The table below lists the band gap, transverse speed of sound and longitudinal speed of sound of 7 crystals that contain magnesium, all calculated with PBEsol+D3(BJ) in SIESTA.

| crystal | band gap (eV) | transverse speed of sound (km/s) | longitudinal speed of sound (km/s) |
|---|---|---|---|
| Ca2MgO3 (P-3m1) | 3.9 | 5.1 | 8.5 |
| Mg3CdS4 (P-43m) | 2.8 | 2.4 | 5.3 |
| MgCdS2 (P-4m2) | 2.2 | 2.1 | 4.9 |
| MgZnGe2As4 (I-4) | 0.4 | 2.5 | 4.8 |
| MgCd3S4 (P-43m) | 1.8 | 1.9 | 4.4 |
| MgCdSe2 (P-4m2) | 1.6 | 1.7 | 4.0 |
| MgCdTe2 (P-4m2) | 1.7 | 1.5 | 3.3 |

One trend stands out: when the band gap is larger, the longitudinal speed of sound is in most cases higher too. Exceptions do occur, such as MgCdTe2 compared with MgZnGe2As4. With 1.7 eV against 0.4 eV, MgCdTe2 has the larger band gap, but its longitudinal speed of sound (3.3 km/s) is lower than that of MgZnGe2As4 (4.8 km/s). No steady trend appears in MgCdS2 2.2 eV, MgCdSe2 1.6 eV, MgCdTe2 1.7 eV. Going down the group for the one element that changes, the band gap goes up at some steps and down at others.